# Young's modulus, volume per atom and bulk modulus of crystals that contain nitrogen

Listed here are 6 crystals that contain nitrogen, each with its Young's modulus, volume per atom and bulk modulus as calculated in GPAW at the PBEsol level.

```
crystal          Young's modulus (GPa)  volume per atom (Å³)  bulk modulus (GPa)
In2AsN (P-4m2)                   72.43                21.040                  82
Al3As2N (I-4m2)                 119.47                17.751                  95
Hf2N2O (I4/mmm)                 117.64                17.250                 169
Nb4C3N (Pm-3m)                  518.96                10.841                 326
AlN (P6_3/mmc)                  306.90                 9.844                 215
FeN (I4/mmm)                    231.70                 8.187                 245
```

Of all the crystals in the table, In2AsN has the largest volume per atom at 21.040 Å³, while FeN has the smallest at 8.187 Å³. The volume per atom and the bulk modulus broadly move in opposite directions here, with a larger volume per atom typically paired with a lower bulk modulus. One exception to this is Nb4C3N, which has a larger volume per atom than AlN (10.841 Å³ against 9.844 Å³), yet its bulk modulus of 326 GPa is higher than the 215 GPa of AlN.